Here are the longitudinal speed of sound, elastic constant C11 and transverse speed of sound I got for 12 crystals of space group P-6m2 that contain sulfur. All values were calculated in MACE with MACE-MPA-0. Some of these crystals exist only on paper, and calculations like these did not tell whether all of them can be made.

| crystal | longitudinal speed of sound (km/s) | C11 (GPa) | transverse speed of sound (km/s) |
|---|---|---|---|
| Li6CS | 6.9 | 70.89 | 3.61 |
| Y2Te2S | 3.8 | 72.39 | 1.89 |
| La2Se2S | 3.9 | 80.81 | 1.72 |
| Y2GaInS6 | 4.8 | 81.76 | 2.05 |
| Y2Se2S | 4.1 | 88.47 | 1.96 |
| Sc2Se2S | 4.7 | 96.45 | 2.30 |
| Sc2GaInS6 | 5.5 | 102.04 | 2.43 |
| Lu2ScGaS6 | 4.7 | 102.24 | 2.18 |
| Lu2Se2S | 3.7 | 105.96 | 1.81 |
| Y4P2S3 | 5.2 | 115.49 | 2.58 |
| AlGaIn2S6 | 5.5 | 119.62 | 2.74 |
| V2SiS2N2 | 7.4 | 266.01 | 3.87 |

The transverse speed of sound ranged from 1.72 km/s for La2Se2S up to 3.87 km/s for V2SiS2N2. There was a general tendency for a higher transverse speed of sound to go with a higher longitudinal speed of sound. One exception was Sc2Se2S: its transverse speed of sound was higher than that of Y2GaInS6 (2.30 km/s against 2.05 km/s), yet its longitudinal speed of sound was lower (4.7 km/s against 4.8 km/s). Taking only the 4 crystals that contain selenium, I got a mean transverse speed of sound of 1.95 km/s. The others gave a mean of 2.67 km/s.